Calculated density, minimum optical phonon frequency and maximum zone-centre phonon frequency without LO shift for crystals that contain phosphorus

The table below lists the density, minimum optical phonon frequency and maximum zone-centre phonon frequency without LO shift of 12 crystals that contain phosphorus, which I calculated with PBE in the unnamed code. Mean atomic mass is fixed by the formula, so it is not a result of these calculations.

```
crystal        structure  density (g/cm³)  min. optical phonon at Γ (cm⁻¹)  max. phonon at Γ, no LO shift (cm⁻¹)  mean atomic mass (u)
CoSnPF            P4/mmm             5.35                           -119.9                                 353.4                 56.90
ZrPdP2            P4/nmm             6.70                            -88.7                                 326.7                 64.90
Al4In4Sb3AsP4        R3m             4.30                             46.7                                 405.4                 70.71
In6As3P2N           P31m             5.30                             47.1                                 452.4                 82.47
Al6SbAs3P2            Cm             3.35                             73.6                                 396.6                 47.53
Al2AsP                Cm             3.00                             80.7                                 415.9                 39.96
Hf2Si2PCl           P4mm             7.71                             91.5                                 321.7                 79.93
LaPO4           I4_1/amd             4.59                            110.7                                 980.0                 38.98
YPO4            I4_1/amd             4.15                            119.7                                1011.4                 30.65
OsAsP             Pmn2_1            10.15                            135.9                                 462.7                 98.71
Al2PN               P3m1             2.69                            147.9                                 629.5                 24.74
AlBPN               P3m1             2.95                            184.1                                 825.6                 20.69
```

OsAsP has the highest density in the table, at 10.15 g/cm³, and Al2PN the lowest density, at 2.69 g/cm³. Crystals with a higher density tend to have a higher mean atomic mass as well, though not in every case.

One exception is CoSnPF: its density is higher than that of Al4In4Sb3AsP4 (5.35 g/cm³ against 4.30 g/cm³), yet its mean atomic mass is lower (56.90 u against 70.71 u). Although the atoms of Al4In4Sb3AsP4 are heavier, it is less dense than CoSnPF because they take up more room, 27.336 Å³ per atom against 17.673 Å³. ZrPdP2 and In6As3P2N are a second exception: ZrPdP2 has the higher density (6.70 g/cm³ against 5.30 g/cm³), yet its mean atomic mass of 64.90 u is lower than the 82.47 u of In6As3P2N. The lower density of In6As3P2N comes from the space its atoms occupy. Its volume per atom is 25.829 Å³, compared with 16.089 Å³ for ZrPdP2, and that outweighs the heavier atoms. Averaged over the 5 crystals that contain aluminium, the density is 3.26 g/cm³, against 6.28 g/cm³ for the rest.

Negative entries in the phonon table are imaginary frequencies, not real negative ones. I read each of them as a sign that the structure is unstable in this form.